# Crystals of space group Amm2: band gap, density and maximum zone-centre phonon frequency without LO shift

Calculated values of band gap, density and maximum zone-centre phonon frequency without LO shift for 9 crystals of space group Amm2 follow. Method: PBE, program: VASP. Densities calculated with PBE are usually slightly too low, because the volumes come out slightly larger than measured.

| crystal | band gap (eV) | density (g/cm³) | max. phonon at Γ, no LO shift (cm⁻¹) |
|---|---|---|---|
| CsNbO3 | 3.77 | 4.70 | 851 |
| KLaHf2O6 | 3.54 | 7.43 | 753 |
| BaCaZr2O6 | 3.35 | 5.11 | 739 |
| Ta2WCN2 | 0.00 | 14.08 | 739 |
| RbTaO3 | 2.41 | 7.61 | 538 |
| Ag5PS4Cl2 | 1.33 | 4.81 | 484 |
| YbZrSi2 | 0.00 | 6.69 | 376 |
| Ca2AgSi | 0.00 | 3.52 | 240 |
| CaZn3Te4 | 1.08 | 4.45 | 223 |

Where the band gap is larger, the maximum zone-centre phonon frequency without LO shift is usually higher too. Ag5PS4Cl2 and Ta2WCN2 go against this: Ag5PS4Cl2 has the larger band gap (1.33 eV against 0.00 eV), yet its maximum zone-centre phonon frequency without LO shift is lower, 484 cm⁻¹ against 739 cm⁻¹.